# A look at maximum gap near the Fermi level and maximum shift of a host atom across point defects in crystals that contain scandium

Below you'll find the maximum gap near the Fermi level and maximum shift of a host atom of 9 point defects in crystals that contain scandium. Everything was calculated in VASP at the PBE level.

| crystal | crystal structure | defect | max. gap near the Fermi level (eV) | max. shift of a host atom (Å) |
|---|---|---|---|---|
| Sc5InN6 | P2/m | In-on-Sc antisite (site 3 of 3), cell of 24 atoms | 0.95 | 0.06 |
| YSc2InN4 | P2/m | In-on-Sc antisite (site 1 of 2), cell of 32 atoms | 0.90 | 0.08 |
| ScAlN2 | R-3m | Al-on-Sc antisite, cell of 28 atoms | 1.10 | 0.09 |
| Sc2InN3 | P-3m1 | In vacancy, cell of 23 atoms | 1.33 | 0.11 |
| ScInN2 | Amm2 | In vacancy (site 3 of 3), cell of 23 atoms | 0.88 | 0.13 |
| Sc2AlGaN4 | P4/mmm | N vacancy (next to 1 Al, 1 Ga and 4 Sc), cell of 31 atoms | 0.61 | 0.29 |
| ScInCu2O4 | P2/m | O interstitial, cell of 33 atoms | 0.51 | 0.37 |
| ScTaSi2O8 | I-4m2 | Si vacancy (site 1 of 2), cell of 35 atoms | 2.08 | 0.61 |
| YScSi2O7 | C2 | O interstitial, cell of 34 atoms | 3.37 | 0.91 |

The O interstitial in YScSi2O7 has the largest maximum shift of a host atom here, 0.91 Å. At the other end is the In-on-Sc antisite in Sc5InN6, with 0.06 Å. Between maximum gap near the Fermi level and maximum shift of a host atom there's no clear relation in this table. Take the 3 crystals that contain oxygen: mean maximum shift of a host atom 0.63 Å. The others: mean maximum shift of a host atom 0.13 Å.